In this example, the unnamed code and r2SCAN+D4 were used to calculate the band gap, static permittivity, lattice parameter a and density for 6 crystals of space group P-3m1, and the results are collected in the table below.

```
crystal,band gap (eV),static relative permittivity,a (Å),density (g/cm³)
La2O3,4.2,25.4,3.93,6.639
Ca2ZnO3,3.8,21.2,3.28,4.405
MgBe2As2,0.8,17.3,3.77,4.069
Ca2CdO3,3.1,14.5,3.38,4.979
Ca2MgO3,4.6,13.5,3.25,3.469
MgBe2N2,4.8,11.4,2.93,3.115
```

A quick scan shows that the static permittivity ranges from 11.4 for MgBe2N2 up to 25.4 for La2O3. One trend stands out: when the static permittivity is higher, the lattice parameter a is in most cases larger too. Not every pair follows it. Compare Ca2ZnO3 and MgBe2As2: the static permittivity of Ca2ZnO3 is 21.2, that of MgBe2As2 is 17.3, but for the lattice parameter a we find 3.28 Å for Ca2ZnO3 and 3.77 Å for MgBe2As2, so the lattice parameter a of Ca2ZnO3 is smaller. On average, the static permittivity is 14.1 for the 3 crystals that contain magnesium and 20.4 for the remaining ones.